The table below gives densities of states near the Fermi level for 12 crystals that contain tungsten, calculated with PBEsol using SIESTA. The crystal structures were relaxed beforehand with a different method, PBE. Keep in mind that the mean atomic mass is fixed by the formula alone and is not a calculated result.

```
crystal	structure	mean atomic mass (u)	DOS within 0.2 eV of the Fermi level (states/eV per atom)
TiWO5	Amm2	44.5	0.09
Ta2WSi6	C222	79.4	0.29
TaW6	Fmmm	183.4	0.39
WSi2	I4/mmm	80.0	0.09
NaW2S4	P2/m	74.1	0.62
HfTiWN3	P3m1	75.4	0.47
W2MoSi6	C2/m	70.2	0.09
WMoN2	Pnnm	77.0	0.44
TiWC2	R-3m	63.9	0.32
WMoN2	Imm2	77.0	0.53
HfWSi4	Amm2	79.1	0.57
TaW2Mo2	I4/mmm	148.1	0.37
```

The mean atomic mass and the density of states near the Fermi level do not follow each other in any clear way here. The mean density of states near the Fermi level is 0.48 states/eV per atom among the 3 crystals that contain nitrogen and 0.31 states/eV per atom among the others.